Summary of volume per atom and density for crystals that contain bismuth

For 10 crystals that contain bismuth, the volume per atom and density were calculated in GPAW with LDA, and the table collects the results. The mean atomic mass followed directly from the chemical formula.

| crystal | volume per atom (Å³) | mean atomic mass (u) | density (g/cm³) |
|---|---|---|---|
| Cs2AgBiBr6 (P4/mmm) | 34.02 | 106 | 5.184 |
| Al2BiSb (R3m) | 29.65 | 96 | 5.386 |
| Mg3Bi2 (C2/m) | 26.57 | 98 | 6.135 |
| Bi2Sb2Te5S (P1) | 30.35 | 133 | 7.286 |
| Mg2Ag2BiSb (P-4m2) | 22.56 | 99 | 7.301 |
| BiSeI (Pnma) | 30.42 | 138 | 7.548 |
| Bi2Se3 (Pnma) | 26.45 | 131 | 8.224 |
| CuBiN2 (I-42d) | 13.92 | 75 | 8.965 |
| Au2BiSb (P4/mmm) | 22.44 | 181 | 13.404 |
| AuPd2Bi (Heusler) | 17.31 | 155 | 14.842 |

At the top of the range in density stood AuPd2Bi with 14.842 g/cm³, and at the bottom Cs2AgBiBr6 with 5.184 g/cm³. Where the density was higher, the volume per atom was usually smaller. BiSeI and Mg3Bi2 went against this. BiSeI had the higher density, 7.548 g/cm³ against 6.135 g/cm³, but its volume per atom, 30.42 Å³, was larger than the 26.57 Å³ of Mg3Bi2. Although the volume per atom was larger for BiSeI, its mean atomic mass of 138 u, against 98 u for Mg3Bi2, made it the denser of the two.